**Calculated density and mean nearest-neighbour distance for crystals of space group Pm-3m**

We run TPSS calculations in VASP on 16 crystals of space group Pm-3m and collect their density and mean nearest-neighbour distance in the table below. We work out the mean atomic mass from the formula, so it isn't a result of the calculations.

```
crystal   density (g/cm³)  mean atomic mass (u)  mean nearest-neighbour distance (Å)
Na4I3Br             3.466                 69.07                               3.2105
YGa6                4.165                 72.46                               2.5700
Sb                  6.825                121.76                               3.0942
Ca3SnO              3.746                 50.99                               2.6177
Bi                 10.072                208.98                               3.2540
Ca3TeC              3.389                 51.97                               2.7237
SnPb3Se4            7.503                132.02                               3.0800
Sn3PbSe4            6.506                109.90                               3.0385
Ge                  6.568                 72.63                               2.6382
V4CN3               6.113                 32.23                               2.0609
Sc4CN3              4.111                 29.23                               2.2772
Na4IBr3             3.244                 57.32                               3.0844
InNi3N              8.873                 60.98                               2.0844
Sr3CaO4             4.585                 45.87                               2.5515
Hf3TaC4            13.124                 95.56                               2.2952
SrCa3O4             3.788                 33.98                               2.4604
```

Bi has the largest mean nearest-neighbour distance in the table, 3.2540 Å, and V4CN3 has the smallest, 2.0609 Å. The table shows a clear tendency. Crystals whose mean nearest-neighbour distance is larger mostly have a mean atomic mass that is higher too. Not every pair follows it. Ca3TeC has a mean nearest-neighbour distance of 2.7237 Å and Hf3TaC4 one of 2.2952 Å, but the mean atomic mass of Ca3TeC is 51.97 u, which is lower than the 95.56 u of Hf3TaC4. Compare Na4I3Br and Bi. Their mean nearest-neighbour distance is nearly equal (3.2105 Å and 3.2540 Å), while their mean atomic mass is clearly apart (69.07 u and 208.98 u).